For each of 14 point defects in crystals that contain niobium, the table gives change in volume per atom and distance to the site's neighbours. These are SevenNet-0+D3(BJ) results obtained with SevenNet 0.13.0.

| crystal | crystal structure | defect | change in volume (%) | mean distance to neighbours (Å) |
|---|---|---|---|---|
| HfNb3O6 | R-3 | As-doped, cell of 40 atoms | 2.304 | 2.5110 |
| NaLiTaNbO6 | R3 | Ca-doped, cell of 40 atoms | 0.784 | 2.3971 |
| Nb6AsP5 | C2 | 8.33% Ti | -0.407 | 2.5128 |
| TaNbO5 | Pm | N-doped, cell of 28 atoms | 0.634 | 1.9915 |
| ScNbSi2O8 | I-4m2 | In-doped, cell of 36 atoms | 4.934 | 1.9712 |
| Sc2TaNbO8 | Immm | 4.17% N | 0.728 | 2.0490 |
| LiNbO3 | R3c | Ta-doped, cell of 40 atoms | -0.262 | 2.0076 |
| TaNb2N3 | Cm | Mo-doped, cell of 36 atoms | -0.184 | 2.2607 |
| NaLiNb2O6 | R3 | N-doped, cell of 40 atoms | 0.538 | 2.1900 |
| LiNbO2 | P6_3/mmc | Cl-doped, cell of 32 atoms | 1.589 | 2.3215 |
| NaLiNbSbO6 | R3 | Mo-doped, cell of 40 atoms | 0.181 | 1.9864 |
| LiNbCl6 | R-3 | Ta-doped, cell of 32 atoms | -0.026 | 2.3614 |
| Li2TaNbO6 | R3 | W-doped, cell of 40 atoms | 0.173 | 1.9629 |
| K2TaNbO6 | R3m | Ti-doped, cell of 40 atoms | -0.592 | 2.0250 |

In-doped ScNbSi2O8 has the largest change in volume per atom in the table (4.934 %), Ti-doped K2TaNbO6 the smallest (-0.592 %). Sorting by change in volume per atom gives no clear pattern in distance to the site's neighbours.